Below are calculated shear modulus, band gap and longitudinal speed of sound for 11 crystals that contain oxygen. The method throughout is r2SCAN, and the code is the unnamed code. Not every crystal listed here need exist outside the calculation. Calculations of this kind do not show whether they can all be made, and some exist only on paper.

```json
[
  {"crystal": "NaH3SO5", "structure": "Cc", "shear modulus (GPa)": 14, "band gap (eV)": 6.246, "longitudinal speed of sound (km/s)": 4.655},
  {"crystal": "LaTaO4", "structure": "P2/c", "shear modulus (GPa)": 63, "band gap (eV)": 4.442, "longitudinal speed of sound (km/s)": 5.477},
  {"crystal": "Mg2SnO4", "structure": "Pbam", "shear modulus (GPa)": 90, "band gap (eV)": 3.744, "longitudinal speed of sound (km/s)": 7.373},
  {"crystal": "LaYAl2O6", "structure": "P4/mmm", "shear modulus (GPa)": 146, "band gap (eV)": 3.676, "longitudinal speed of sound (km/s)": 8.268},
  {"crystal": "Al3BiO6", "structure": "R3", "shear modulus (GPa)": 101, "band gap (eV)": 3.197, "longitudinal speed of sound (km/s)": 7.172},
  {"crystal": "SiGe3O8", "structure": "P2/m", "shear modulus (GPa)": 164, "band gap (eV)": 3.175, "longitudinal speed of sound (km/s)": 9.136},
  {"crystal": "ZnGe2O5", "structure": "Cmcm", "shear modulus (GPa)": 72, "band gap (eV)": 2.190, "longitudinal speed of sound (km/s)": 7.216},
  {"crystal": "SbNO", "structure": "I2_12_12_1", "shear modulus (GPa)": 12, "band gap (eV)": 1.594, "longitudinal speed of sound (km/s)": 3.053},
  {"crystal": "K2TaBiO6", "structure": "Fm-3m", "shear modulus (GPa)": 109, "band gap (eV)": 1.138, "longitudinal speed of sound (km/s)": 6.633},
  {"crystal": "BaSrAgSbO6", "structure": "I-4", "shear modulus (GPa)": 44, "band gap (eV)": 1.068, "longitudinal speed of sound (km/s)": 5.225},
  {"crystal": "OsO3", "structure": "ReO3 type", "shear modulus (GPa)": 128, "band gap (eV)": 0.000, "longitudinal speed of sound (km/s)": 7.485}
]
```

No crystal in the table has a longitudinal speed of sound above that of SiGe3O8 (9.136 km/s) or below that of SbNO (3.053 km/s). Where the longitudinal speed of sound is higher, the shear modulus is usually higher too. For Mg2SnO4 and K2TaBiO6 the rule breaks down. The longitudinal speed of sound is 7.373 km/s for Mg2SnO4 and 6.633 km/s for K2TaBiO6, while the shear modulus is 90 GPa for Mg2SnO4 and 109 GPa for K2TaBiO6, so the shear modulus of Mg2SnO4 is lower.